We report here the distance to the site's neighbours, density of states near the Fermi level and change in volume per atom of 15 point defects in crystals that contain platinum, as calculated at the LDA level in VASP 6.6.1.

```
crystal      crystal structure                                             defect  mean distance to neighbours (Å)  DOS within 0.4 eV of the Fermi level (states/eV per atom)  change in volume (%)
NiPtSi2                 Pmn2_1                         Zn-doped, cell of 32 atoms                           2.6366                                                       0.31                  1.58
MnGaPt                P6_3/mmc                                           8.33% Ti                           2.7718                                                       0.60                  0.35
In2Pt             antifluorite                                             25% Sn                           2.9263                                                       0.31                  6.42
Al7Pt3                   Im-3m                                           3.57% Ge                           2.5749                                                       0.24                  0.11
Ti2PtIrSi4                  Pm  12.5% Hf, +1.5% biaxial strain in the (100) plane                           2.8289                                                       0.47                  0.80
Al6NiAg2Pt                  Cm                                           5.56% Si                           2.8238                                                       0.23                 −0.22
AlCuPt2                 P4/mmm                         Ag-doped, cell of 32 atoms                           2.6945                                                       0.20                  0.40
PdPt3Si4                    Pm  16.7% Co, +1.5% biaxial strain in the (010) plane                           2.5763                                                       0.26                 −2.53
Al4CuPt                   I422                         In-doped, cell of 24 atoms                           3.0139                                                       0.36                  1.66
Ni3PtSi4                    R3                                             25% Ge                           2.6576                                                       0.39                  2.82
PdPt3Si2Ge2                 Pm                                           12.5% Al                           2.6378                                                       0.26                 −0.39
PtSi                      Pnma                                           6.25% Zn                           2.6418                                                       0.26                  0.03
Pt5SiSb                 P4/mmm                                              5% Ir                           2.4311                                                       0.37                 −0.18
In2Pt10AsP                Pmmm                                              5% Ga                           2.8228                                                       0.30                  0.46
Pt3Rh               Cu3Au type                                           16.7% Pd                           2.7276                                                       1.54                 −0.63
```

For the crystals in the table, the distance to the site's neighbours and the density of states near the Fermi level appear to be unrelated. The highest density of states near the Fermi level in the table is that of Pt3Rh with 16.7% Pd (1.54 states/eV per atom), and the lowest is that of Ag-doped AlCuPt2 (0.20 states/eV per atom).